### Films with (100) faces: density of states near the Fermi level and work function

The table below lists the density of states near the Fermi level and work function of 8 films with (100) faces, all calculated with rVV10 in VASP. The crystal structures were relaxed with r2SCAN beforehand.

\begin{tabular}{lrrrr}
\hline
crystal & crystal structure & film & DOS within 0.2 eV of the Fermi level (states/eV per atom) & work function (eV) \\
\hline
RuB2(100) & Pmmn & 7.1 Å & 0.31 & 5.080 \\
NiPtSi2(100) & Pmn2\_1 & 5.2 Å & 0.45 & 4.845 \\
NbWSi2Ge2(100) & C2/m & 16.3 Å & 0.46 & 4.356 \\
WGe2(100) & I4/mmm & 8.3 Å & 0.52 & 4.873 \\
HfSi(100) & Pnma & 6.8 Å & 0.56 & 3.248 \\
ThOs2Si2(100) & I4/mmm & 8.4 Å & 0.71 & 4.470 \\
TiSi(100) & Cmmm & 7.2 Å & 0.72 & 4.079 \\
Ta4W(100) & I4/m & 3.6 Å & 1.29 & 4.274 \\
\hline
\end{tabular}

Ta4W(100) has the highest density of states near the Fermi level in the table at 1.29 states/eV per atom, and RuB2(100) the lowest at 0.31 states/eV per atom. On the whole, density of states near the Fermi level goes down as work function goes up: where the work function is larger, the density of states near the Fermi level tends to be lower. This does not hold for Ta4W(100) and HfSi(100), though: the work function of Ta4W(100) is larger (4.274 eV compared with 3.248 eV), yet its density of states near the Fermi level is higher than that of HfSi(100) (1.29 states/eV per atom compared with 0.56 states/eV per atom).